Listed here are 10 crystals of three elements together with their density and density of states near the Fermi level, which were computed with LDA using SIESTA. The mean atomic mass listed in the table is not a result of the calculations but follows directly from the chemical formula.

| crystal | structure | density (g/cm³) | mean atomic mass (u) | DOS within 0.2 eV of the Fermi level (states/eV per atom) |
|---|---|---|---|---|
| HfTeSe | P-3m1 | 8.3 | 128 | 0.214 |
| Hf5C2N3 | C2/m | 13.9 | 96 | 0.219 |
| HfMoN | P3m1 | 12.1 | 96 | 0.296 |
| AgGaS2 | P-6m2 | 4.6 | 60 | 0.378 |
| LiGa2Ir | Heusler | 10.5 | 85 | 0.390 |
| Al3Co2Ru | P4/mmm | 7.1 | 50 | 0.427 |
| NiCu2Ag | P-3m1 | 10.1 | 73 | 0.510 |
| ZrTiSi2 | Cmmm | 5.2 | 49 | 0.534 |
| NiAu2Sn | Heusler | 14.6 | 143 | 0.585 |
| ZrNbC | R3m | 7.3 | 65 | 0.669 |

There is a general tendency for the density to be higher in crystals whose mean atomic mass is higher. HfTeSe and LiGa2Ir go against this: HfTeSe has the higher mean atomic mass of the two (128 u against 85 u), yet its density is lower (8.3 g/cm³ against 10.5 g/cm³). Because density is mean atomic mass divided by volume per atom, the heavier atoms of HfTeSe are more than offset by its larger volume per atom, 25.743 Å³ against 13.424 Å³ for LiGa2Ir, making HfTeSe the less dense of the two. Among the entries, NiAu2Sn has the highest density at 14.6 g/cm³, while AgGaS2 has the lowest, at 4.6 g/cm³.